**Crystals with the zinc-blende structure and their calculated mean nearest-neighbour distance and elastic constant C44**

The following table holds 8 crystals with the zinc-blende structure. For each of them the mean nearest-neighbour distance and elastic constant C44 were calculated with PET-OMat-S+D3(BJ), and the program used was UPET.

\begin{tabular}{lrr}
\hline
crystal & mean nearest-neighbour distance (Å) & C44 (GPa) \\
\hline
InSb & 2.84 & 18.63 \\
ZnSe & 2.45 & 38.49 \\
CdS & 2.54 & 25.23 \\
TiC & 2.03 & 65.62 \\
BN & 1.56 & 428.33 \\
InAs & 2.65 & 34.74 \\
AlSb & 2.66 & 37.28 \\
CdTe & 2.83 & 14.86 \\
\hline
\end{tabular}

In most of the table, the elastic constant C44 falls as the mean nearest-neighbour distance rises, so that a larger mean nearest-neighbour distance tends to come with a lower elastic constant C44. AlSb and CdS go against this. Although AlSb has the larger mean nearest-neighbour distance of the two (2.66 Å and 2.54 Å), its elastic constant C44 of 37.28 GPa is higher than the 25.23 GPa of CdS. The mean nearest-neighbour distance is largest for InSb, at 2.84 Å, and smallest for BN, at 1.56 Å.